The values in the table were not taken from experiment but calculated with WC in Quantum ESPRESSO: they gave the density, formation energy and volume per atom of 7 crystals that contain lanthanum. Only the mean atomic mass was independent of the calculations, being fixed by the formula of each crystal.

```
crystal  structure  mean atomic mass (u)  density (g/cm³)  formation energy (eV/atom)  volume per atom (Å³)
LaScF6       P-3m1                 37.23            4.213                     -3.9548                 14.67
LaP      rock salt                 84.94            5.265                     -1.5658                 26.79
LaS      rock salt                 85.48            5.779                     -2.2447                 24.56
La3TeS2     I4/mmm                101.41            6.127                     -1.9364                 27.48
La3YO        Pm-3m                104.33            6.550                     -1.1843                 26.45
La3Te2S     I4/mmm                117.33            6.462                     -1.7562                 30.15
LaTe     rock salt                133.25            6.763                     -1.6015                 32.72
```

In this set, the density ranged from 4.213 g/cm³ for LaScF6 to 6.763 g/cm³ for LaTe. When the crystals were compared by mean atomic mass and by density, a higher mean atomic mass was mostly matched by a higher density. This did not hold for La3Te2S and La3YO. Although the mean atomic mass was higher for La3Te2S (117.33 u) than for La3YO (104.33 u), the density of La3Te2S (6.462 g/cm³) was lower than that of La3YO (6.550 g/cm³). Averaged over the 3 crystals that contain tellurium, the density was 6.451 g/cm³. The remaining crystals averaged 5.452 g/cm³.